Using r2SCAN calculations run in the unnamed plane-wave code, the lattice parameter c, mean nearest-neighbour distance and minimum optical phonon frequency were determined for 6 crystals of space group P4/nmm that contain phosphorus. The results are shown below.

```
crystal   c (Å)  mean nearest-neighbour distance (Å)  min. optical phonon at Γ (cm⁻¹)
LiFeP    5.8426                               2.3348                            246.6
ZrCoP2   8.9196                               2.4260                             94.2
ZrIrP2   8.8713                               2.5556                             62.9
ZrPdP2   9.2437                               2.5940                           -100.5
ZrPtP2   9.2286                               2.6205                           -100.0
KMgP     7.5654                               2.8886                            107.9
```

On the whole, the lattice parameter c runs against the minimum optical phonon frequency, with crystals of higher minimum optical phonon frequency mostly showing a smaller lattice parameter c. A counterexample is provided by ZrCoP2, whose minimum optical phonon frequency of 94.2 cm⁻¹ is higher than the 62.9 cm⁻¹ of ZrIrP2, while its lattice parameter c of 8.9196 Å is larger than that of ZrIrP2, which is 8.8713 Å. Among all entries, the highest minimum optical phonon frequency is found for LiFeP and the lowest minimum optical phonon frequency for ZrPdP2, with values of 246.6 cm⁻¹ and -100.5 cm⁻¹ respectively. It is worth reading the phonon table with one convention in mind. Imaginary frequencies are listed as negative numbers, and a structure that has one is not stable in this form.